Using PBEsol calculations run in the unnamed code, the Young's modulus, elastic constant C33 and formation energy were determined for 8 crystals that contain boron. The results are shown below.

| crystal | Young's modulus (GPa) | C33 (GPa) | formation energy (eV/atom) |
|---|---|---|---|
| LiAgB2Te4 (I-4) | 58 | 64 | 0.0040 |
| GaBSb2 (P3m1) | 98 | 171 | 0.2921 |
| LuB2C2 (P4/mbm) | 321 | 246 | -0.4406 |
| MgB2 (P6/mmm) | 283 | 258 | -0.1335 |
| ZrNbB4 (P6/mmm) | 551 | 472 | -0.9427 |
| TiNbB4 (P6/mmm) | 585 | 477 | -0.9760 |
| MnB (I4_1/amd) | 443 | 581 | -0.5414 |
| AlB5N6 (P3m1) | 620 | 919 | -1.1291 |

- Sorting the crystals by Young's modulus reveals a general tendency for the formation energy to be lower where the Young's modulus is higher.
- The trend does not hold for every pair. For GaBSb2 the Young's modulus is 98 GPa, higher than the 58 GPa of LiAgB2Te4, but the formation energy of GaBSb2 is 0.2921 eV/atom, which is higher than the 0.0040 eV/atom found for LiAgB2Te4.
- Of the crystals listed, GaBSb2 has the highest formation energy (0.2921 eV/atom), while the lowest formation energy belongs to AlB5N6 (-1.1291 eV/atom).